For 10 crystals of space group P3m1, the band gaps were calculated in VASP at the r2SCAN+rVV10 level and are listed in the table. Before these calculations, all structures had been relaxed with r2SCAN. The mean atomic mass is not a calculated result. It follows from the formula.

\begin{tabular}{lrr}
\hline
crystal & band gap (eV) & mean atomic mass (u) \\
\hline
Ga5BSb2N4 & 0.00 & 54.91 \\
Ga2SbAs & 0.00 & 84.03 \\
Ta2VWN4 & 0.00 & 81.59 \\
ZrHfCrN3 & 0.00 & 60.62 \\
Hf4PtSnC4 & 0.00 & 107.58 \\
MgZn2CdO4 & 0.95 & 41.43 \\
CaZn2CdO4 & 1.14 & 43.41 \\
GaAl3N4 & 3.87 & 25.84 \\
HfSi2GeO8 & 4.64 & 36.27 \\
TiSi3O8 & 4.73 & 21.68 \\
\hline
\end{tabular}

Averaged over the 4 crystals that contain oxygen, the band gap is 2.87 eV. For the rest it is 0.65 eV. The band gap mostly runs against the mean atomic mass. A crystal whose mean atomic mass is higher usually has a smaller band gap. CaZn2CdO4 and MgZn2CdO4 break the pattern. CaZn2CdO4 has the higher mean atomic mass, 43.41 u to 41.43 u, but its band gap is larger, 1.14 eV to 0.95 eV.